**Calculated elastic constant C12, elastic constant C11, volume per atom and formation energy of crystals that contain tin**

Given: the elastic constant C12, elastic constant C11, volume per atom and formation energy of 15 crystals that contain tin, as calculated with SevenNet-0 in SevenNet.

```
crystal         structure  C12 (GPa)  C11 (GPa)  volume per atom (Å³)  formation energy (eV/atom)
Ca2IrSnO6          P4/mmm        146     236.44                12.961                       −1.77
TiSnPb2O6          P4/mmm        116     276.95                13.311                       −1.86
NiCuSn               P3m1        105     101.91                17.041                        0.10
SnSiO4              P-3m1         74     127.93                22.495                       −1.86
VNi2Sn            Heusler        136      91.59                13.792                       −0.15
Si3Sn2C5             P3m1        132     325.99                12.831                        0.30
Co4GeSn             P-6m2        249     166.57                12.754                        0.01
MgAg4Sn             F-43m         64      87.17                20.504                       −0.05
Ni2CuAg3Sn2         P-4m2         93     123.30                16.191                        0.01
Li2SnF6             P-31m         32      94.66                11.351                       −2.72
Mg2Sn        antifluorite         29      53.38                26.381                       −0.19
Li6In5Sn             P3m1         31      41.59                20.914                       −0.28
Zn2GeSnAs4            I-4         45      65.90                24.903                       −0.18
Sr6SnPbO2           Fm-3m         32      65.67                28.151                       −1.52
NiAgSn2             P-3m1         77     116.08                20.487                       −0.13
```

As a tendency, the elastic constant C11 is lower where the volume per atom is larger. SnSiO4 breaks this tendency: its volume per atom is larger than that of VNi2Sn (22.495 Å³ against 13.792 Å³), yet its elastic constant C11 is higher (127.93 GPa against 91.59 GPa). Another exception follows from TiSnPb2O6 and Li2SnF6. Although TiSnPb2O6 has a larger volume per atom (13.311 Å³, against 11.351 Å³ for Li2SnF6), its elastic constant C11 is higher: 276.95 GPa against 94.66 GPa.